The table below lists the change in volume per atom and maximum gap near the Fermi level of 11 cadmium-doped crystals, all calculated with PBEsol in VASP.

\begin{tabular}{lrrrr}
\hline
crystal & crystal structure & defect & change in volume (\%) & max. gap near the Fermi level (eV) \\
\hline
AlGaInAs3 & Pmm2 & Cd-doped, cell of 24 atoms & -0.35 & 0.2 \\
Zn4HgTe5 & I-4 & Cd-doped, cell of 40 atoms & -0.03 & 0.8 \\
Na3AgO & Pm-3m & Cd-doped, cell of 35 atoms & 0.72 & 0.3 \\
GaIn2P3 & P3m1 & Cd-doped, cell of 36 atoms & 0.85 & 0.5 \\
Ga5InP6 & P3m1 & Cd-doped, cell of 36 atoms & 0.98 & 0.8 \\
AlAs & zinc blende & Cd-doped, cell of 32 atoms & 1.07 & 1.3 \\
CaAgPO4 & Cmcm & Cd-doped, cell of 28 atoms & 1.34 & 1.3 \\
ZnHgS2 & P3m1 & Cd-doped, cell of 36 atoms & 1.44 & 0.4 \\
ZnGeO3 & R-3 & Cd-doped, cell of 40 atoms & 1.93 & 2.2 \\
GaAl3N4 & Cm & Cd-doped, cell of 32 atoms & 2.32 & 2.7 \\
MgZnSiO4 & I2\_12\_12\_1 & Cd-doped, cell of 28 atoms & 2.69 & 3.1 \\
\hline
\end{tabular}

There is a general tendency for the maximum gap near the Fermi level to be larger in crystals whose change in volume per atom is larger. Exceptions exist. For Cd-doped ZnHgS2, the change in volume per atom is 1.44 % and the maximum gap near the Fermi level 0.4 eV, for Cd-doped Zn4HgTe5 they are -0.03 % and 0.8 eV, so the change in volume per atom of Cd-doped ZnHgS2 is larger while its maximum gap near the Fermi level is smaller. On average, the change in volume per atom is 0.49 % for the 3 crystals that contain indium, and 1.44 % for the others. For change in volume per atom, the extremes are Cd-doped MgZnSiO4 (2.69 %), with the largest value, and Cd-doped AlGaInAs3 (-0.35 %), with the smallest value.